### Young's modulus, longitudinal speed of sound, formation energy and Debye temperature of crystals that contain mercury

Below are Young's modulus, longitudinal speed of sound, formation energy and Debye temperature of 15 crystals that contain mercury. We calculated them with VASP 6.6.1 at the r2SCAN level.

```json
[
  {"crystal": "MgHgS2", "structure": "P-4m2", "Young's modulus (GPa)": 48, "longitudinal speed of sound (km/s)": 4.1, "formation energy (eV/atom)": -0.92, "elastic Debye temperature (K)": 217.82},
  {"crystal": "Mg3Hg2Te5", "structure": "I-4m2", "Young's modulus (GPa)": 37, "longitudinal speed of sound (km/s)": 3.3, "formation energy (eV/atom)": -0.70, "elastic Debye temperature (K)": 164.81},
  {"crystal": "Cd5HgSe6", "structure": "P31m", "Young's modulus (GPa)": 40, "longitudinal speed of sound (km/s)": 3.5, "formation energy (eV/atom)": -0.66, "elastic Debye temperature (K)": 171.55},
  {"crystal": "AlCuHg2Se4", "structure": "I-4", "Young's modulus (GPa)": 56, "longitudinal speed of sound (km/s)": 3.6, "formation energy (eV/atom)": -0.50, "elastic Debye temperature (K)": 201.69},
  {"crystal": "HgCdSe2", "structure": "R3m", "Young's modulus (GPa)": 39, "longitudinal speed of sound (km/s)": 3.2, "formation energy (eV/atom)": -0.49, "elastic Debye temperature (K)": 158.95},
  {"crystal": "Cu2HgI4", "structure": "I-42m", "Young's modulus (GPa)": 24, "longitudinal speed of sound (km/s)": 2.3, "formation energy (eV/atom)": -0.42, "elastic Debye temperature (K)": 127.31},
  {"crystal": "HgCdTe2", "structure": "P-4m2", "Young's modulus (GPa)": 38, "longitudinal speed of sound (km/s)": 3.0, "formation energy (eV/atom)": -0.37, "elastic Debye temperature (K)": 147.59},
  {"crystal": "AlHgSbSe", "structure": "R3m", "Young's modulus (GPa)": 61, "longitudinal speed of sound (km/s)": 3.7, "formation energy (eV/atom)": -0.35, "elastic Debye temperature (K)": 211.67},
  {"crystal": "CdHg5Se6", "structure": "P31m", "Young's modulus (GPa)": 37, "longitudinal speed of sound (km/s)": 3.0, "formation energy (eV/atom)": -0.32, "elastic Debye temperature (K)": 145.73},
  {"crystal": "CdHg4S5", "structure": "Imm2", "Young's modulus (GPa)": 42, "longitudinal speed of sound (km/s)": 3.4, "formation energy (eV/atom)": -0.31, "elastic Debye temperature (K)": 168.06},
  {"crystal": "GaHgSbSe", "structure": "R3m", "Young's modulus (GPa)": 63, "longitudinal speed of sound (km/s)": 3.5, "formation energy (eV/atom)": -0.29, "elastic Debye temperature (K)": 205.39},
  {"crystal": "Hg2SeS", "structure": "P3m1", "Young's modulus (GPa)": 38, "longitudinal speed of sound (km/s)": 3.1, "formation energy (eV/atom)": -0.21, "elastic Debye temperature (K)": 149.20},
  {"crystal": "HgPd", "structure": "P4/mmm", "Young's modulus (GPa)": 91, "longitudinal speed of sound (km/s)": 3.5, "formation energy (eV/atom)": -0.20, "elastic Debye temperature (K)": 194.74},
  {"crystal": "Hg4TeSe3", "structure": "Cmmm", "Young's modulus (GPa)": 50, "longitudinal speed of sound (km/s)": 3.0, "formation energy (eV/atom)": -0.07, "elastic Debye temperature (K)": 156.83},
  {"crystal": "HgS", "structure": "rock salt", "Young's modulus (GPa)": 44, "longitudinal speed of sound (km/s)": 3.3, "formation energy (eV/atom)": -0.05, "elastic Debye temperature (K)": 160.24}
]
```

Crystals with a higher Debye temperature mostly have a higher longitudinal speed of sound as well. GaHgSbSe and AlCuHg2Se4 go against this tendency. GaHgSbSe has the higher Debye temperature (205.39 K against 201.69 K), but its longitudinal speed of sound is lower (3.5 km/s against 3.6 km/s). MgHgS2 has the highest longitudinal speed of sound here (4.1 km/s). Cu2HgI4 has the lowest (2.3 km/s).